A look at the Young's modulus and bulk modulus of crystals of space group I4/mmm

Using MACE 0.3.16 and MACE-MPA-0, I worked out the Young's modulus and bulk modulus of 19 crystals of space group I4/mmm. The results are gathered in the table. Unlike the other values, the mean atomic mass comes straight from the chemical formula.

| crystal | Young's modulus (GPa) | mean atomic mass (u) | bulk modulus (GPa) |
|---|---|---|---|
| TaV4C5 | 485.0 | 44 | 322.6 |
| Nb2VCN2 | 259.0 | 46 | 292.5 |
| TaCr2W2 | 256.6 | 131 | 290.7 |
| TaNb2W2 | 184.4 | 147 | 251.6 |
| CoNiPt2 | 260.8 | 127 | 237.2 |
| V7Mn | 160.4 | 51 | 203.2 |
| Lu2CuO4 | 147.6 | 68 | 160.1 |
| Zn3N2 | 90.2 | 45 | 133.6 |
| Zr2N2O | 55.5 | 45 | 130.9 |
| Al8CoCu2Ru | 154.2 | 42 | 113.9 |
| NiAuSn | 55.6 | 125 | 92.2 |
| La2NiS4 | 61.7 | 66 | 77.4 |
| Ge3Te2S | 75.5 | 84 | 52.8 |
| Na2Sn5Bi | 34.6 | 106 | 38.8 |
| NaYBi | 57.4 | 107 | 35.4 |
| Sn | 32.8 | 119 | 34.0 |
| KMn2As2 | 52.7 | 60 | 31.5 |
| SrMnPb2 | 30.5 | 139 | 24.2 |
| Sr3Ca5 | 16.9 | 58 | 15.4 |

TaV4C5 has the highest Young's modulus here (485.0 GPa), while Sr3Ca5 sits at the other end with 16.9 GPa. Crystals with a higher bulk modulus mostly turn out to have a higher Young's modulus as well. The rule does not hold for Zr2N2O compared with Ge3Te2S. Its bulk modulus is higher (130.9 GPa versus 52.8 GPa), but its Young's modulus is lower (55.5 GPa versus 75.5 GPa). Splitting the table in two, I get a mean Young's modulus of 308.7 GPa for the 3 crystals that contain tantalum and of 96.6 GPa for the rest.